Using the unnamed code and PBEsol, we calculated the substitution energy and distance to the site's neighbours for 15 point defects in crystals that contain aluminium, and the table shows the results.

| crystal | crystal structure | defect | substitution energy (eV) | mean distance to neighbours (Å) |
|---|---|---|---|---|
| Al2PbO4 | Ama2 | Si-doped, cell of 42 atoms | 1.631 | 1.64 |
| Ti2AlC | P6_3/mmc | N-doped, cell of 32 atoms | -2.261 | 2.07 |
| K2NaAlF6 | Fm-3m | Hg-doped, cell of 40 atoms | 11.094 | 2.14 |
| Al5As2P3 | I-4m2 | Zn-doped, cell of 50 atoms | 1.399 | 2.42 |
| AlCo | CsCl type | Ni-doped, cell of 32 atoms | 0.080 | 2.46 |
| Al3CoNi2 | P-3m1 | Sn-doped, cell of 36 atoms | 1.461 | 2.55 |
| AlGa2In2As5 | R3m | Hg-doped, cell of 30 atoms | 1.024 | 2.58 |
| YAlAsP | Pmm2 | S-doped, cell of 32 atoms | -1.050 | 2.58 |
| Al2Ga2SbAs3 | Amm2 | Cd-doped, cell of 48 atoms | 0.897 | 2.62 |
| AlP | NiAs type | Sn-doped, cell of 72 atoms | 1.334 | 2.63 |
| Al3GaSb2AsP | Pm | Sn-doped, cell of 32 atoms | 1.079 | 2.63 |
| NbAl3 | I4/mmm | Zn-doped, cell of 36 atoms | 0.430 | 2.80 |
| Al3Ru2 | I4/mmm | Cd-doped, cell of 45 atoms | 2.327 | 2.81 |
| Al2WMo5 | P-4m2 | Mn-doped, cell of 32 atoms | 0.308 | 2.83 |
| Zr3AlIn2 | P4/mmm | Zn-doped, cell of 24 atoms | 0.423 | 2.98 |

Whatever the substitution energy, the distance to the site's neighbours seems to go its own way in this table. Of all the crystals here, Hg-doped K2NaAlF6 has the highest substitution energy (11.094 eV) and N-doped Ti2AlC the lowest (-2.261 eV).

All defects are taken as neutral. Their energies assume that atoms are exchanged with the pure elements.